The following table collects calculated elastic constant C13, formation energy and transverse speed of sound for 17 crystals that contain tellurium. We obtain them with MACE-MPA-0 in MACE. The calculations do not produce the mean atomic mass. It follows from the formula.

| crystal | structure | mean atomic mass (u) | C13 (GPa) | formation energy (eV/atom) | transverse speed of sound (km/s) |
|---|---|---|---|---|---|
| Ge4TeS3 | R3m | 64.3 | 11 | −0.16 | 1.39 |
| Co2Te3 | R-3 | 100.1 | 43 | −0.20 | 2.15 |
| Rh3Pb2Te2 | R-3m | 139.8 | 46 | −0.23 | 1.74 |
| Sn4Te3S5 | R3m | 84.8 | 15 | −0.26 | 1.75 |
| In4CdAs4Te | R3m | 99.9 | 30 | −0.27 | 1.83 |
| HfSn3Te8 | R-3m | 129.6 | 13 | −0.32 | 1.31 |
| NbTe4 | P4/mcc | 120.7 | 19 | −0.39 | 1.95 |
| SnPb4Te3S2 | R-3m | 139.4 | 33 | −0.42 | 1.70 |
| Pb6Te5Se | P-3m1 | 163.3 | 30 | −0.45 | 1.62 |
| CdTe | wurtzite | 120.0 | 20 | −0.49 | 1.47 |
| Zn3Te2Se | P3m1 | 88.4 | 27 | −0.55 | 2.00 |
| RbBiTe2 | P6_3/mmc | 137.4 | 12 | −0.65 | 1.43 |
| Mg2ZnCdTe4 | R3m | 92.1 | 23 | −0.69 | 1.72 |
| Na2TeO3 | P-3 | 36.9 | 7 | −1.61 | 2.03 |
| K3NaTe2O6 | P-3 | 41.0 | 7 | −1.64 | 2.00 |
| Sr2CaTe3 | P-3m1 | 99.7 | 23 | −1.74 | 2.19 |
| CaTiTeO2 | P4/mmm | 49.5 | 8 | −1.96 | 2.54 |

Splitting the table, we find a mean elastic constant C13 of 36 GPa for the 3 crystals that contain lead and of 18 GPa for all others. The elastic constant C13 and the mean atomic mass tend to rise together: a higher elastic constant C13 usually comes with a higher mean atomic mass. Compare Zn3Te2Se with RbBiTe2: the elastic constant C13 is 27 GPa for Zn3Te2Se and 12 GPa for RbBiTe2, while the mean atomic mass is 88.4 u and 137.4 u. So the crystal with the higher elastic constant C13 here has the lower mean atomic mass.